Band gaps of crystals of space group R-3c

Here are 9 crystals of space group R-3c. The columns show band gaps. These are calculated values. The method is r2SCAN+rVV10, and the program is the unnamed code. One column is not computed: the mean atomic mass. It is taken from the formula.

<table>
<tr><th>crystal</th><th>band gap (eV)</th><th>mean atomic mass (u)</th></tr>
<tr><td>Rh2O3</td><td>0.99</td><td>50.76</td></tr>
<tr><td>InF3</td><td>5.12</td><td>42.95</td></tr>
<tr><td>LaAlO3</td><td>4.33</td><td>42.78</td></tr>
<tr><td>CdCO3</td><td>3.49</td><td>34.48</td></tr>
<tr><td>LiNbO3</td><td>3.00</td><td>29.57</td></tr>
<tr><td>ScF3</td><td>7.42</td><td>25.49</td></tr>
<tr><td>MgCO3</td><td>5.82</td><td>16.86</td></tr>
<tr><td>LiNO3</td><td>3.67</td><td>13.79</td></tr>
<tr><td>AlH3</td><td>3.12</td><td>7.50</td></tr>
</table>

Sort the crystals by mean atomic mass. The band gap then shows no clear order. Among these crystals, ScF3 has the largest band gap. Rh2O3 has the smallest one.